**Results for single layers: ionisation energy and minimum direct gap**

Each of the 13 single layers below is given with its ionisation energy and minimum direct gap. These were calculated with r2SCAN in VASP.

| crystal | ionisation energy (eV) | minimum direct gap (eV) |
|---|---|---|
| GeSnO4 | 8.768 | 3.8 |
| SnO2 | 8.731 | 4.0 |
| MgGeBr6 | 7.478 | 2.0 |
| KI | 6.038 | 4.8 |
| W2MoS6 | 5.964 | 1.7 |
| Ge2Bi2Se5 | 5.632 | 1.0 |
| TlBr | 5.590 | 3.5 |
| HfSe3 | 5.566 | 1.0 |
| NbReSe4 | 5.516 | 1.4 |
| HfTe2I2 | 5.506 | 1.4 |
| Sb2AsPSe8 | 5.476 | 0.8 |
| PbPTe3 | 5.394 | 1.6 |
| Sn3BiSb5Te12 | 5.032 | 0.9 |

In general, the higher the ionisation energy, the larger the minimum direct gap. Compare Ge2Bi2Se5 and PbPTe3. The ionisation energy is higher for Ge2Bi2Se5 (5.632 eV) than for PbPTe3 (5.394 eV). The minimum direct gap is smaller for Ge2Bi2Se5 (1.0 eV) than for PbPTe3 (1.6 eV). TlBr and HfSe3 have nearly the same ionisation energy, 5.590 eV and 5.566 eV. Their minimum direct gap differs clearly, 3.5 eV against 1.0 eV.